## Band gaps in crystals that contain gallium

This table gives calculated band gaps of 8 crystals that contain gallium. The calculations were done with HSE06 in VASP. The geometries come from a prior relaxation with PBE+D3(BJ). The mean atomic masses were not computed but derived from the formulas.

| crystal | structure | band gap (eV) | mean atomic mass (u) |
|---|---|---|---|
| GaInTe2 | P-6m2 | 0.721 | 110 |
| GaTe | P-6m2 | 0.810 | 99 |
| GaInTeSe | P-6m2 | 0.948 | 98 |
| Ga2TeSe | P-3m1 | 1.132 | 87 |
| GaInSe2 | P-6m2 | 1.290 | 86 |
| GaAuCl4 | C2/m | 2.377 | 68 |
| GaInS2 | P3m1 | 1.866 | 62 |
| GaInS2 | P-6m2 | 1.950 | 62 |

No crystal in the table exceeds the band gap of GaAuCl4, 2.377 eV, and none falls below that of GaInTe2, 0.721 eV. For most crystals, the larger the band gap, the lower the mean atomic mass. The trend does not always hold. GaAuCl4 has a larger band gap than GaInS2 (P3m1) (2.377 eV against 1.866 eV), yet its mean atomic mass is higher: 68 u compared with 62 u.